## A table of density and band gap for crystals of space group I-4m2 that contain tin

All the values in the table below come from calculations, not measurements: LDA in CP2K 2026.2 was used to work out the density and band gap of 15 crystals of space group I-4m2 that contain tin.

| crystal | density (g/cm³) | band gap (eV) |
|---|---|---|
| Ti3Si4SnS16 | 2.953 | 0.40 |
| TiSi4Sn3S16 | 3.324 | 0.35 |
| Si5Sn | 3.337 | 0.26 |
| Si4Sn | 3.505 | 0.21 |
| Si4GeSn | 3.844 | 0.27 |
| YInMoSnS8 | 3.877 | 0.00 |
| Si2Sn | 4.102 | 0.26 |
| Si4Ge5Sn | 4.530 | 0.21 |
| Si2SnC3 | 5.018 | 1.16 |
| CsRbSnI6 | 5.031 | 0.00 |
| SnBiSbS4 | 5.602 | 0.00 |
| Ge5Sn | 5.650 | 0.00 |
| SiSn | 5.926 | 0.00 |
| SnBiSbSe4 | 6.619 | 0.00 |
| SnBiSbTe4 | 6.858 | 0.00 |

The highest density in this table is that of SnBiSbTe4, 6.858 g/cm³, while the lowest is that of Ti3Si4SnS16, 2.953 g/cm³. As a rule, crystals with a larger band gap have a lower density, though there are exceptions. Not every pair follows this. The density of Si2SnC3 (5.018 g/cm³) is higher than that of Si4Sn (3.505 g/cm³), even though Si2SnC3 has a larger band gap, 1.16 eV against 0.21 eV.

Measured band gaps are usually larger than those calculated with LDA. LDA usually gives volumes slightly smaller than measured ones, and so densities that are slightly too high.